### Calculated maximum zone-centre phonon frequency without LO shift, band gap and lattice parameter a for crystals with the half-Heusler structure

The following table contains calculated values: the maximum zone-centre phonon frequency without LO shift, band gap and lattice parameter a of 7 crystals with the half-Heusler structure, obtained with PW91 in GPAW.

| crystal | max. phonon at Γ, no LO shift (cm⁻¹) | band gap (eV) | a (Å) |
|---|---|---|---|
| ZrNiSn | 220 | 0.497 | 6.1393 |
| PdPtSi | 308 | 0.000 | 5.7429 |
| TiNiSn | 243 | 0.448 | 5.9396 |
| HfNiSn | 220 | 0.383 | 6.1146 |
| LiZnN | 462 | 0.531 | 4.9277 |
| LuPtSb | 139 | 0.000 | 6.5400 |
| NiPdSi | 339 | 0.000 | 5.5470 |

No clear connection between the maximum zone-centre phonon frequency without LO shift and the band gap can be seen among these crystals. The 3 crystals that contain tin have a mean band gap of 0.443 eV, while the others have one of 0.133 eV. Along TiNiSn 0.448 eV, ZrNiSn 0.497 eV, HfNiSn 0.383 eV, where one element descends its group, the band gap does not move steadily up or down.